# Table of mean nearest-neighbour distance and work function for films that contain oxygen

This section reports calculated values of the mean nearest-neighbour distance and work function for 10 films that contain oxygen. All calculations were carried out in the unnamed code at the r2SCAN+D3(BJ) level.

| crystal | crystal structure | film | mean nearest-neighbour distance (Å) | work function (eV) |
|---|---|---|---|---|
| AuO(110) | P2_1/c | 10.9 Å | 2.0085 | 6.445 |
| IrO2(110) | rutile | 6.3 Å | 1.9438 | 5.987 |
| Rh2O3(0001) | R-3c | 4.7 Å | 1.9367 | 5.167 |
| CaRu2O6(11-20) | P-31m | 7.8 Å | 1.9009 | 5.127 |
| Sc6In2O(111) | Fm-3m | 5.1 Å | 2.4310 | 3.984 |
| Sr2Cu3O5(100) | Cmmm | 5.8 Å | 1.9966 | 3.844 |
| Ti6NO2(11-20) | P-31m | 10.2 Å | 2.0343 | 3.536 |
| Ti2AlO5(001) | Cmcm | 14.5 Å | 1.8537 | 3.163 |
| Li2VO2F(100) | C2/m | 8.8 Å | 1.9089 | 3.001 |
| Zr3O2(10-11) | R-3c | 13.8 Å | 2.2014 | 2.917 |

No clear relation between mean nearest-neighbour distance and work function can be seen in this table.